# The effective electron mass and band gap of crystals that contain caesium, calculated

For 9 crystals that contain caesium, the table shows effective electron mass and band gap. These are results of PBE calculations run in SIESTA 5.4.2. Before these calculations, each structure was relaxed using r2SCAN. Mean atomic mass is taken from the formula rather than calculated.

<table>
<tr><th>crystal</th><th>structure</th><th>electron mass (mₑ)</th><th>band gap (eV)</th><th>mean atomic mass (u)</th></tr>
<tr><td>CsLuC2O6</td><td>C2/c</td><td>1.0</td><td>4.28</td><td>42.79</td></tr>
<tr><td>Cs2CO3</td><td>P6_3/mcm</td><td>0.6</td><td>3.53</td><td>54.30</td></tr>
<tr><td>Cs4PdPtC4</td><td>P-3m1</td><td>0.4</td><td>1.56</td><td>88.12</td></tr>
<tr><td>CsCa4AsO3</td><td>P-6m2</td><td>0.4</td><td>1.59</td><td>46.24</td></tr>
<tr><td>CsKPtC2</td><td>P2/c</td><td>0.4</td><td>1.19</td><td>78.22</td></tr>
<tr><td>Cs2ZnPbBr6</td><td>P4/mmm</td><td>0.4</td><td>1.12</td><td>101.78</td></tr>
<tr><td>Cs2PtC2</td><td>P-3m1</td><td>0.3</td><td>1.29</td><td>96.98</td></tr>
<tr><td>Cs2CdPbBr6</td><td>P4/mmm</td><td>0.3</td><td>0.79</td><td>106.49</td></tr>
<tr><td>CsKPtC2</td><td>P2/m</td><td>0.3</td><td>0.76</td><td>78.22</td></tr>
</table>

The tendency is for the band gap to be larger in crystals whose effective electron mass is larger. Not every pair follows the tendency. Cs2ZnPbBr6 has a larger effective electron mass than Cs2PtC2 (0.4 mₑ and 0.3 mₑ), but its band gap is smaller (1.12 eV and 1.29 eV). Among the crystals, the 3 that contain oxygen average 3.13 eV in band gap. The others average 1.12 eV.